**Crystals that contain beryllium: calculated band gaps**

We compute the band gaps of 15 crystals that contain beryllium with HSEsol, using VASP, and collect the results in the table below. The crystal structures come from a prior relaxation with PBEsol. The mean atomic mass does not come from the calculations but follows directly from the formula.

```json
[
  {"crystal": "BeCdTeSe", "structure": "P3m1", "band gap (eV)": 1.15, "mean atomic mass (u)": 82.00},
  {"crystal": "BeTe", "structure": "zinc blende", "band gap (eV)": 2.54, "mean atomic mass (u)": 68.31},
  {"crystal": "BeCdSeS", "structure": "P3m1", "band gap (eV)": 2.87, "mean atomic mass (u)": 58.11},
  {"crystal": "Be2TeSe", "structure": "P-4m2", "band gap (eV)": 2.51, "mean atomic mass (u)": 56.15},
  {"crystal": "La2Be3P4", "structure": "P-6m2", "band gap (eV)": 0.00, "mean atomic mass (u)": 47.64},
  {"crystal": "Zn3BeSeS3", "structure": "P3m1", "band gap (eV)": 3.08, "mean atomic mass (u)": 47.54},
  {"crystal": "ZrBeSi", "structure": "P6_3/mmc", "band gap (eV)": 0.00, "mean atomic mass (u)": 42.77},
  {"crystal": "LaYBe2O5", "structure": "Cc", "band gap (eV)": 6.17, "mean atomic mass (u)": 36.20},
  {"crystal": "NaBeAs", "structure": "P6_3/mmc", "band gap (eV)": 1.99, "mean atomic mass (u)": 35.64},
  {"crystal": "ZnBeS2", "structure": "P-4m2", "band gap (eV)": 3.97, "mean atomic mass (u)": 34.63},
  {"crystal": "Be4SeS3", "structure": "P-43m", "band gap (eV)": 3.41, "mean atomic mass (u)": 26.40},
  {"crystal": "BeO", "structure": "wurtzite", "band gap (eV)": 9.42, "mean atomic mass (u)": 12.51},
  {"crystal": "BeO", "structure": "rock salt", "band gap (eV)": 10.22, "mean atomic mass (u)": 12.51},
  {"crystal": "BeO", "structure": "P4_2/mnm", "band gap (eV)": 8.95, "mean atomic mass (u)": 12.51},
  {"crystal": "BeH2", "structure": "rutile", "band gap (eV)": 4.36, "mean atomic mass (u)": 3.68}
]
```

We split the table into the 4 crystals that contain oxygen and the others. Their mean band gap is 8.69 eV and 2.35 eV, respectively. The band gap and the mean atomic mass run in opposite directions: where the band gap is larger, the mean atomic mass is usually lower. One exception is BeTe: its band gap is larger than that of ZrBeSi (2.54 eV against 0.00 eV), yet its mean atomic mass is higher (68.31 u against 42.77 u).